For 19 films with (001) faces that contain oxygen, mean nearest-neighbour distance, band gap, electron affinity and ionisation energy were computed at the PBE level with VASP, as listed below.

<table>
<tr><th>crystal</th><th>crystal structure</th><th>film</th><th>mean nearest-neighbour distance (Å)</th><th>band gap (eV)</th><th>electron affinity (eV)</th><th>ionisation energy (eV)</th></tr>
<tr><td>SnO2(001)</td><td>Pbcn</td><td>7.9 Å</td><td>2.04</td><td>0.569</td><td>6.678</td><td>7.25</td></tr>
<tr><td>ZnSnO3(001)</td><td>C2/m</td><td>7.7 Å</td><td>1.98</td><td>1.658</td><td>6.023</td><td>7.68</td></tr>
<tr><td>KIO4(001)</td><td>I4_1/a</td><td>13.0 Å</td><td>1.98</td><td>2.423</td><td>5.406</td><td>7.83</td></tr>
<tr><td>Si3GeO8(001)</td><td>Immm</td><td>9.2 Å</td><td>1.77</td><td>2.079</td><td>5.401</td><td>7.48</td></tr>
<tr><td>AlGaO3(001)</td><td>C2/m</td><td>5.6 Å</td><td>1.89</td><td>1.712</td><td>5.336</td><td>7.05</td></tr>
<tr><td>Zr5S2O8(001)</td><td>–</td><td>14 Å, S at the surface</td><td>2.13</td><td>2.213</td><td>4.631</td><td>6.84</td></tr>
<tr><td>ZnO(001)</td><td>rock salt</td><td>10.8 Å</td><td>2.16</td><td>0.654</td><td>4.524</td><td>5.18</td></tr>
<tr><td>Mg3Si3S2O7(001)</td><td>–</td><td>7 Å, S at the surface</td><td>1.88</td><td>1.743</td><td>4.253</td><td>6.00</td></tr>
<tr><td>Hf5S2O8(001)</td><td>–</td><td>13 Å, S at the surface</td><td>2.12</td><td>2.692</td><td>4.164</td><td>6.86</td></tr>
<tr><td>Hf3Ti2O10(001)</td><td>–</td><td>8 Å, Ti at the surface</td><td>1.94</td><td>2.092</td><td>4.056</td><td>6.15</td></tr>
<tr><td>HfTiO4(001)</td><td>P2_1/c</td><td>10.4 Å</td><td>1.91</td><td>2.626</td><td>3.928</td><td>6.55</td></tr>
<tr><td>NaTaO3(001)</td><td>Pnma</td><td>8.3 Å</td><td>2.01</td><td>2.297</td><td>3.804</td><td>6.10</td></tr>
<tr><td>WPbO4(001)</td><td>I4_1/a</td><td>6.1 Å</td><td>1.93</td><td>3.604</td><td>3.745</td><td>7.35</td></tr>
<tr><td>GaBiO3(001)</td><td>C2/m</td><td>13.8 Å</td><td>2.05</td><td>1.921</td><td>3.189</td><td>5.11</td></tr>
<tr><td>Mg4ZnO5(001)</td><td>Immm</td><td>15.1 Å</td><td>2.08</td><td>1.774</td><td>2.855</td><td>4.63</td></tr>
<tr><td>YTaO4(001)</td><td>P2_1/c</td><td>11.3 Å</td><td>1.98</td><td>3.833</td><td>2.279</td><td>6.11</td></tr>
<tr><td>ScAlO3(001)</td><td>C2/m</td><td>12.8 Å</td><td>1.93</td><td>3.821</td><td>2.225</td><td>6.05</td></tr>
<tr><td>LaLuO3(001)</td><td>Pnma</td><td>11.6 Å</td><td>2.21</td><td>3.100</td><td>1.897</td><td>5.00</td></tr>
<tr><td>NaGdO2(001)</td><td>I4_1/amd</td><td>8.0 Å</td><td>2.29</td><td>2.440</td><td>1.527</td><td>3.97</td></tr>
</table>

- Crystals with a larger electron affinity mostly have a smaller band gap.
- Counterexample: KIO4(001), electron affinity 5.406 eV, band gap 2.423 eV, against Mg4ZnO5(001), electron affinity 2.855 eV, band gap 1.774 eV. The electron affinity is larger for KIO4(001), the band gap larger.
- The same holds for Hf5S2O8(001) and GaBiO3(001). With 4.164 eV, Hf5S2O8(001) has a larger electron affinity than GaBiO3(001) at 3.189 eV, but its band gap of 2.692 eV is larger than the value of 1.921 eV found for GaBiO3(001).
- Averaged over the 3 crystals that contain zinc, the band gap is 1.362 eV. The remaining entries average 2.448 eV.